UPET was used with PET-OMAD-S for all entries. The table holds outward shift of the neighbours, maximum shift of a host atom and defect formation energy. It covers 12 point defects in crystals that contain tungsten.

```
crystal       crystal structure                                                                        defect  mean outward shift of neighbours (Å)  max. shift of a host atom (Å)  defect formation energy (eV)
TaNbWP3                    P3m1                                                   W vacancy, cell of 23 atoms                                -0.053                            0.1                         2.126
W5Si6Ge4                     Cm                                    Ge vacancy (site 1 of 4), cell of 29 atoms                                -0.046                            0.2                         1.246
W4Si7Ge                    Amm2                                    Si vacancy (site 3 of 5), cell of 23 atoms                                -0.029                            0.2                         2.123
Al5CuWMo                 P4/mmm                                            Cu-on-W antisite, cell of 32 atoms                                 0.000                            0.1                         0.208
Nb2W3                    I4/mmm                                            W-on-Nb antisite, cell of 25 atoms                                -0.018                            0.0                        -0.081
PdPtW                      Imm2         Pd vacancy, −1.2% biaxial strain in the (001) plane, cell of 26 atoms                                -0.033                            0.1                         2.297
Ti9WGe6                    Amm2                                    Ti vacancy (site 1 of 4), cell of 31 atoms                                -0.035                            0.1                         2.702
TiWSi4                     F222                     Si vacancy (next to 9 Si, 3 Ti and 2 W), cell of 35 atoms                                -0.037                            0.1                         1.700
RuW                     WC type                                            Ru-on-W antisite, cell of 36 atoms                                -0.020                            0.0                        -0.361
HfWSi4Sn2O16              P-4m2                             Hf-on-Si antisite (site 2 of 3), cell of 24 atoms                                 0.246                            0.7                        -0.356
WMo                      P4/mmm  Mo-on-W antisite, +0.75% biaxial strain in the (001) plane, cell of 32 atoms                                -0.001                            0.0                         0.005
PtIrW2                     Pmm2                                                  Pt vacancy, cell of 31 atoms                                -0.038                            0.1                         3.502
```

The outward shift of the neighbours tends to go against the defect formation energy. Crystals whose defect formation energy is higher mostly have an outward shift of the neighbours that is smaller. The Pd vacancy in PdPtW and the Ge vacancy in W5Si6Ge4 break this trend. The Pd vacancy in PdPtW has the higher defect formation energy of the two, 2.297 eV against 1.246 eV. Yet its outward shift of the neighbours is larger: -0.033 Å against -0.046 Å.

The Ru-on-W antisite in RuW and the Hf-on-Si antisite in HfWSi4Sn2O16 have nearly the same defect formation energy: -0.361 eV and -0.356 eV. Their outward shift of the neighbours differs clearly: -0.020 Å and 0.246 Å. The Pt vacancy in PtIrW2 has the highest defect formation energy in the table, at 3.502 eV. The Ru-on-W antisite in RuW has the lowest, at -0.361 eV. Defects are treated as neutral. Any atom added or removed is exchanged with its pure element.